**Table of band gaps for crystals of three elements**

This table contains calculated values of band gaps for 13 crystals of three elements. The calculations used HSE06@PBE and were carried out in GPAW 26.7.0. The geometries are those obtained from an earlier relaxation with PBE. Mean atomic masses are obtained from the formulas, not from the calculations.

| crystal | mean atomic mass (u) | band gap (eV) |
|---|---|---|
| Si14GeC (P-42m) | 29.86 | 0.692 |
| Al6PN5 (Cm) | 21.91 | 1.492 |
| Ag2PbO2 (C2/c) | 90.99 | 2.453 |
| HfWO5 (Pmn2_1) | 63.19 | 2.594 |
| Ge2Se3S (C2) | 69.04 | 2.613 |
| Pb2Bi2O5 (P2_1/c) | 101.37 | 3.119 |
| ZrSnO4 (I4_1/a) | 45.66 | 4.702 |
| WPbO4 (I4_1/a) | 75.84 | 4.722 |
| Sr2CaCl6 (I4/mmm) | 47.56 | 5.373 |
| HfSnO4 (F-43m) | 60.20 | 5.450 |
| LaLuO3 (P2_1/m) | 72.38 | 5.893 |
| Hf2GeO6 (C2) | 58.40 | 6.031 |
| YClO (P4/nmm) | 46.79 | 6.705 |

Band gap ranges from 0.692 eV for Si14GeC to 6.705 eV for YClO. The values of band gap and mean atomic mass in the table are not related in a clear way. Of the crystals in the table, 9 contain oxygen. Their mean band gap is 4.630 eV, compared with 2.542 eV for the others.